Computed Young's modulus and Debye temperature for crystals that contain nickel

Below are the Young's modulus and Debye temperature of 12 crystals that contain nickel. All values come from calculations with PET-OMAD-S in UPET.

```
crystal              Young's modulus (GPa)  elastic Debye temperature (K)
NiRu (P4/mmm)                          329                            491
Ni4W (I4/m)                            259                            420
LiNi3H4 (Pm-3m)                        245                            706
Zr3HfNi4Sn4 (P-43m)                    177                            356
ZrTi3Ni4Sn4 (P-43m)                    176                            388
NiCu3 (Cu3Au type)                     155                            372
TaInNi2 (Heusler)                      148                            293
ScAl2Ni3 (P-3m1)                       144                            431
Al2InNi3 (P-3m1)                       142                            381
NiIr3Si8 (Pm-3m)                       122                            320
Ni2SiGe3 (Pn-3m)                        95                            309
Ni3O2 (R-3m)                            57                            272
```

- Of all entries, LiNi3H4 shows the highest Debye temperature and Ni3O2 the lowest, with 706 K and 272 K respectively.
- Crystals with a higher Debye temperature mostly have a higher Young's modulus as well.
- Compare ScAl2Ni3 and Zr3HfNi4Sn4. Although the Debye temperature of ScAl2Ni3 is higher (431 K against 356 K), its Young's modulus (144 GPa) is lower than the 177 GPa of Zr3HfNi4Sn4.
- A further case runs counter to this pattern. Of the two, Al2InNi3 has the higher Debye temperature (381 K, against 293 K for TaInNi2), and still its Young's modulus is lower, with 142 GPa compared with 148 GPa.